The following table lists 15 hydrogen interstitials together with their defect formation energy and maximum shift of a host atom, values that were obtained from PET-OMat-S calculations carried out in UPET.

```json
[
  {"crystal": "TlBr", "crystal structure": "rock salt", "defect": "H interstitial, cell of 33 atoms", "defect formation energy (eV)": 1.794, "max. shift of a host atom (Å)": 0.468},
  {"crystal": "AlCuTe2", "crystal structure": "R-3m", "defect": "H interstitial, cell of 29 atoms", "defect formation energy (eV)": 0.800, "max. shift of a host atom (Å)": 0.401},
  {"crystal": "W2Mo2Si5Ge3", "crystal structure": "Pm", "defect": "H interstitial, cell of 25 atoms", "defect formation energy (eV)": 1.139, "max. shift of a host atom (Å)": 0.171},
  {"crystal": "ScAlTeC", "crystal structure": "R3m", "defect": "H interstitial, cell of 29 atoms", "defect formation energy (eV)": -0.540, "max. shift of a host atom (Å)": 0.170},
  {"crystal": "TiTaSi2", "crystal structure": "R-3m", "defect": "H interstitial, cell of 29 atoms", "defect formation energy (eV)": 0.889, "max. shift of a host atom (Å)": 0.166},
  {"crystal": "TiTa3Si8", "crystal structure": "C222", "defect": "H interstitial, cell of 25 atoms", "defect formation energy (eV)": 1.147, "max. shift of a host atom (Å)": 0.155},
  {"crystal": "WSi2", "crystal structure": "I4/mmm", "defect": "H interstitial, cell of 28 atoms", "defect formation energy (eV)": 1.410, "max. shift of a host atom (Å)": 0.148},
  {"crystal": "CoTe2", "crystal structure": "Pnnm", "defect": "H interstitial, cell of 25 atoms", "defect formation energy (eV)": 0.922, "max. shift of a host atom (Å)": 0.121},
  {"crystal": "TiAl6W", "crystal structure": "C2/m", "defect": "H interstitial, cell of 25 atoms", "defect formation energy (eV)": 0.510, "max. shift of a host atom (Å)": 0.087},
  {"crystal": "HfTiSi2", "crystal structure": "Pmc2_1", "defect": "H interstitial, cell of 33 atoms", "defect formation energy (eV)": 0.190, "max. shift of a host atom (Å)": 0.069},
  {"crystal": "TaNb3N4", "crystal structure": "P-6m2", "defect": "H interstitial, cell of 25 atoms", "defect formation energy (eV)": 1.253, "max. shift of a host atom (Å)": 0.063},
  {"crystal": "Co", "crystal structure": "fcc", "defect": "H interstitial, cell of 28 atoms", "defect formation energy (eV)": 0.096, "max. shift of a host atom (Å)": 0.040},
  {"crystal": "Cu", "crystal structure": "fcc", "defect": "H interstitial, cell of 28 atoms", "defect formation energy (eV)": 0.395, "max. shift of a host atom (Å)": 0.038},
  {"crystal": "Pt", "crystal structure": "fcc", "defect": "H interstitial, cell of 28 atoms", "defect formation energy (eV)": 0.490, "max. shift of a host atom (Å)": 0.035},
  {"crystal": "AlF3", "crystal structure": "ReO3 type", "defect": "H interstitial, cell of 33 atoms", "defect formation energy (eV)": 2.519, "max. shift of a host atom (Å)": 0.013}
]
```

For the crystals considered here, knowing the defect formation energy says little about the maximum shift of a host atom, as no consistent relation between them can be seen. The highest defect formation energy in the table is found for the H interstitial in AlF3, namely 2.519 eV, and the lowest for the H interstitial in ScAlTeC, namely −0.540 eV.

Here the defects carry no charge, and their energies are defined with respect to atoms exchanged with the pure elements.